This section reports calculated values of the band gap, surface energy and electron affinity for 14 films with (11-20) faces that contain antimony. All calculations were carried out in VASP at the PBEsol level.

| crystal | crystal structure | film | band gap (eV) | surface energy (J/m²) | electron affinity (eV) |
|---|---|---|---|---|---|
| LiSbTe2(11-20) | R-3m | 4.3 Å | 1.074 | 0.3 | 3.51 |
| GaBSbN(11-20) | R3m | 3.5 Å | 1.373 | 0.3 | 3.53 |
| CdSnSb2(11-20) | R3m | 4.6 Å | 0.690 | 0.4 | 4.26 |
| Al2In3Sb4As(11-20) | R3m | 4.4 Å | 1.280 | 0.4 | 3.77 |
| In3SbAsP(11-20) | P3m1 | 4.4 Å | 1.450 | 0.4 | 3.64 |
| AlGa2InSb4(11-20) | P3m1 | 4.4 Å | 1.329 | 0.4 | 3.84 |
| AlIn4Sb5(11-20) | R3m | 9.1 Å | 0.725 | 0.5 | 3.93 |
| Al2Ga2InSb5(11-20) | R3m | 4.4 Å | 1.149 | 0.5 | 3.81 |
| Ga3In2Sb5(11-20) | R3m | 8.9 Å | 0.593 | 0.5 | 3.98 |
| ZnSnSbAs(11-20) | R3m | 4.3 Å | 0.619 | 0.5 | 4.27 |
| AlSb(11-20) | wurtzite | 13.1 Å | 1.019 | 0.6 | 3.91 |
| Al3SbAs2(11-20) | P3m1 | 4.1 Å | 1.688 | 0.6 | 3.79 |
| Al2SbP(11-20) | P3m1 | 6.1 Å | 0.457 | 0.6 | 4.64 |
| Al4SbAsP2(11-20) | R3m | 8.0 Å | 0.830 | 0.7 | 4.37 |

The crystals Al2SbP(11-20) and LiSbTe2(11-20) mark the two ends of the range in electron affinity, with 4.64 eV and 3.51 eV, respectively. Ordering the crystals by electron affinity shows that the band gap mostly runs the other way. Those with a larger electron affinity usually have a smaller band gap. The trend does not hold for all pairs. The electron affinity of Al3SbAs2(11-20) is larger than that of LiSbTe2(11-20) (3.79 eV against 3.51 eV), but its band gap is larger (1.688 eV against 1.074 eV).